### Crystals that contain silicon and their calculated density and formation energy

Calculations with PBEsol in VASP provide the density and formation energy of the 13 crystals that contain silicon compiled below. The mean atomic mass follows from the formula alone and was not calculated.

<table>
<tr><th>crystal</th><th>density (g/cm³)</th><th>mean atomic mass (u)</th><th>formation energy (eV/atom)</th></tr>
<tr><td>HfWSiGeO8 (Imm2)</td><td>8.026</td><td>49</td><td>-2.44</td></tr>
<tr><td>LaCoPdSi2 (I-4m2)</td><td>7.128</td><td>72</td><td>-0.83</td></tr>
<tr><td>CaZrIr6Si4 (P6/mmm)</td><td>12.262</td><td>116</td><td>-0.76</td></tr>
<tr><td>Ti3V3Si2C4 (P3m1)</td><td>5.057</td><td>33</td><td>-0.76</td></tr>
<tr><td>ZrHf2TiSi4 (Pmm2)</td><td>7.586</td><td>76</td><td>-0.57</td></tr>
<tr><td>Ti3Mo3Si2C4 (P3m1)</td><td>6.350</td><td>45</td><td>-0.55</td></tr>
<tr><td>NiIr3Si8 (R-3m)</td><td>8.077</td><td>72</td><td>-0.54</td></tr>
<tr><td>Ti3WSi4 (Pmmm)</td><td>6.437</td><td>55</td><td>-0.46</td></tr>
<tr><td>CoRu2Si6 (P-3m1)</td><td>5.666</td><td>48</td><td>-0.41</td></tr>
<tr><td>Ir8SiGe3 (Pmm2)</td><td>17.491</td><td>149</td><td>-0.10</td></tr>
<tr><td>NiRuSi (half-Heusler)</td><td>7.694</td><td>63</td><td>0.03</td></tr>
<tr><td>Si8GeSn3 (P31m)</td><td>3.845</td><td>54</td><td>0.14</td></tr>
<tr><td>Si6GeSn3 (R3m)</td><td>4.082</td><td>60</td><td>0.14</td></tr>
</table>

The data show a tendency for the mean atomic mass to be higher in crystals whose density is higher. HfWSiGeO8 and LaCoPdSi2 depart from this tendency. HfWSiGeO8 has the higher density (8.026 g/cm³ against 7.128 g/cm³), yet its mean atomic mass (49 u) is lower than that of LaCoPdSi2 (72 u). The volume per atom is 16.8 Å³ for LaCoPdSi2 and 10.2 Å³ for HfWSiGeO8. This difference outweighs the heavier atoms of LaCoPdSi2, which is why LaCoPdSi2 is the less dense crystal. The 3 crystals that contain iridium have a mean density of 12.610 g/cm³, the others one of 6.187 g/cm³.

The calculations say nothing about whether all of these crystals can be made, and some of them exist only on paper.